Formation energy, density and minimum optical phonon frequency of crystals of space group Cmcm

The formation energy, density and minimum optical phonon frequency shown here for 12 crystals of space group Cmcm were not measured but calculated, with HSE06 as implemented in the unnamed plane-wave code. Values of the mean atomic mass were taken from the chemical formula and did not come from the calculations.

```
crystal  formation energy (eV/atom)  mean atomic mass (u)  density (g/cm³)  min. optical phonon at Γ (cm⁻¹)
MgSiO3                       −2.682                 20.08              4.1                            200.9
BaAsF                        −2.462                 77.08              5.3                             69.6
VB                           −1.003                 30.88              5.8                            268.2
ZrGe2                        −0.665                 78.83              7.2                            103.4
NbV2C                        −0.525                 51.70              7.4                            180.1
TiV2C                        −0.517                 40.44              6.0                            190.2
ZrGa2                        −0.505                 76.89              7.0                             68.2
ZrSn2                        −0.452                109.55              8.0                             73.1
Ti3Ru                        −0.448                 61.17              6.5                            139.3
ZrPb2                        −0.140                168.54             11.2                             44.4
ZrCu2                        −0.013                 72.77              7.6                             66.8
Ti2V                          0.124                 48.89              5.2                             83.5
```

Crystals with a higher minimum optical phonon frequency generally had a lower mean atomic mass. This did not hold for ZrGe2 and ZrCu2. The minimum optical phonon frequency of ZrGe2, 103.4 cm⁻¹, exceeded that of ZrCu2, 66.8 cm⁻¹, but the mean atomic mass of ZrGe2 was higher, at 78.83 u against 72.77 u. The highest minimum optical phonon frequency in the table was found for VB (268.2 cm⁻¹), the lowest for ZrPb2 (44.4 cm⁻¹).